## Density of states near the Fermi level and net spin moment per atom of films with (11-20) faces

The numbers below are calculated, not measured. They give density of states near the Fermi level and net spin moment per atom for 7 films with (11-20) faces, from LDA runs in GPAW 26.7.0. Before these runs, the structures were relaxed with a different method, PBE.

| crystal | crystal structure | film | DOS within 0.2 eV of the Fermi level (states/eV per atom) | net moment per atom (μB) |
|---|---|---|---|---|
| TiMnSb2(11-20) | P-3m1 | 8.0 Å | 0.80 | 0.962 |
| Ti5Se2S3(11-20) | – | 8 Å, Se at the surface | 1.01 | 0.204 |
| CoAg(11-20) | WC type | 4.1 Å | 1.21 | 0.929 |
| FeCo(11-20) | R-3m | 6.3 Å | 1.29 | 2.160 |
| Co3Ag2Ru(11-20) | – | 8 Å, Ru at the surface | 1.38 | 1.254 |
| AlCo(11-20) | R-3m | 4.1 Å | 1.39 | 0.421 |
| Co3Ag2Rh(11-20) | – | 8 Å, Rh at the surface | 1.39 | 1.079 |

Co3Ag2Ru(11-20) and AlCo(11-20) are close in density of states near the Fermi level (1.38 states/eV per atom, 1.39 states/eV per atom) but not in net spin moment per atom (1.254 μB, 0.421 μB). I see no clear link between density of states near the Fermi level and net spin moment per atom in this table. The mean density of states near the Fermi level is 1.33 states/eV per atom for the 3 crystals that contain silver. For all others it is 1.12 states/eV per atom.